Here we turn to 13 crystals that contain tellurium. Their elastic constant C12, volume per atom and Young's modulus, as calculated with PBE in VASP, are listed in the table that follows.

| crystal | C12 (GPa) | volume per atom (Å³) | Young's modulus (GPa) |
|---|---|---|---|
| Tl2Te5 (I4/m) | -1.8 | 37.725 | 14.32 |
| MgCdTe2 (P3m1) | 28.2 | 35.368 | 33.30 |
| TlSbTe2 (R-3m) | 14.2 | 34.787 | 45.35 |
| MnCdTe2 (R3m) | 29.9 | 34.081 | 33.79 |
| MgHgTeSe (P3m1) | 32.2 | 31.917 | 35.88 |
| Li2CdSiTe4 (I-4) | 17.8 | 31.720 | 28.64 |
| HfWTe8 (P422) | 15.7 | 30.598 | 51.74 |
| Zn3Cd2Te3Se2 (R3m) | 29.8 | 29.635 | 47.96 |
| Zn6Te2Se3S (P3m1) | 34.5 | 24.930 | 65.55 |
| Zn4TeSeS2 (P3m1) | 41.4 | 23.281 | 70.30 |
| RuTe2 (Pa-3) | 47.5 | 22.473 | 189.08 |
| TiOsTe (half-Heusler) | 120.2 | 19.572 | 161.03 |
| LiNbTeO6 (R3) | 16.8 | 11.750 | 215.60 |

The Young's modulus ranges from 14.32 GPa for Tl2Te5 up to 215.60 GPa for LiNbTeO6. On the whole, crystals with a higher Young's modulus tend to have a smaller volume per atom, although the trend is not without exceptions. Looking closely, TlSbTe2 and Li2CdSiTe4 do not fit the pattern. The Young's modulus is 45.35 GPa for TlSbTe2 and 28.64 GPa for Li2CdSiTe4, while the volume per atom is 34.787 Å³ for TlSbTe2 and 31.720 Å³ for Li2CdSiTe4, so the volume per atom of TlSbTe2 is larger. For the 4 crystals that contain cadmium, the mean Young's modulus is 35.92 GPa, and for all the others it is 94.32 GPa. The volumes obtained with PBE generally lie slightly above the measured values, and the densities therefore slightly below.